# Values of electron affinity and surface energy for films with (11-20) faces

Listed here are 11 films with (11-20) faces together with their electron affinity and surface energy. All values were obtained from PBEsol calculations carried out in Quantum ESPRESSO 7.5.

```
crystal            crystal structure    film  electron affinity (eV)  surface energy (J/m²)
Cd2PI(11-20)                     R3m   4.3 Å                     3.5                    0.2
CdPb3S4(11-20)                  R-3m   4.1 Å                     3.0                    0.2
CdSe(11-20)                 wurtzite   8.6 Å                     4.3                    0.3
ZnHgSeS(11-20)                   R3m  16.3 Å                     4.9                    0.3
GaAlSb2(11-20)                   R3m   4.3 Å                     3.8                    0.5
Al4GaSb3P2(11-20)                R3m   6.2 Å                     5.0                    0.7
Al5SbAs4(11-20)                  R3m   8.2 Å                     4.3                    0.7
ZrCu2WO6(11-20)                  R-3   7.8 Å                     4.6                    1.0
BeO(11-20)                  wurtzite   8.1 Å                     1.3                    1.6
ScAlN2(11-20)                   P3m1   5.0 Å                     2.6                    1.7
VAlC2(11-20)                  P6_3mc   4.9 Å                     4.1                    2.3
```

At 5.0 eV, Al4GaSb3P2(11-20) has the largest electron affinity in the table, and BeO(11-20), at 1.3 eV, has the smallest. Knowing the electron affinity of a crystal in this table gives little indication of its surface energy.